## Results for point defects in crystals that contain cadmium: distance to the site's neighbours and change in volume per atom

This section reports calculated distance to the site's neighbours and change in volume per atom for 12 point defects in crystals that contain cadmium. All values were obtained with PBEsol as implemented in the unnamed code.

```
crystal,crystal structure,defect,mean distance to neighbours (Å),change in volume (%)
GaCd2AgTe4,I-42m,"Zn-doped, cell of 32 atoms",2.626,-0.5
CdSiAs2,I-42d,"Ge-doped, cell of 32 atoms",2.495,0.2
Zn4CdTe4Se,Imm2,"Sb-doped, cell of 50 atoms",2.947,0.9
Cd6Se5S,R3,4.17% Ag,2.574,-0.5
Mg2CdO3,P-3m1,"P-doped, cell of 24 atoms",2.426,6.6
Cd2SeS,P-4m2,"Sb-doped, cell of 32 atoms",2.720,1.2
Zn2Cd2SeS3,R3m,"Au-doped, cell of 48 atoms",2.448,-0.9
CdGeAs2,I-42d,"In-doped, cell of 32 atoms",2.604,1.2
Zn5Cd5Te8S2,Cm,"Al-doped, cell of 40 atoms",2.677,1.0
Th8Cd3Cu,P422,"Au-doped, cell of 24 atoms",2.818,-0.9
Mg4CdTe4Se,R-3m,25% Sb,3.076,4.2
MgZnCd2S4,Pm,"6.25% Cl, −1.2% biaxial strain in the (001) plane",2.737,2.1
```

Averaged over the 3 crystals that contain magnesium, the change in volume per atom is 4.3 %. For the others, the average is 0.2 %. Sorting the crystals by change in volume per atom does not bring out any consistent trend in the distance to the site's neighbours.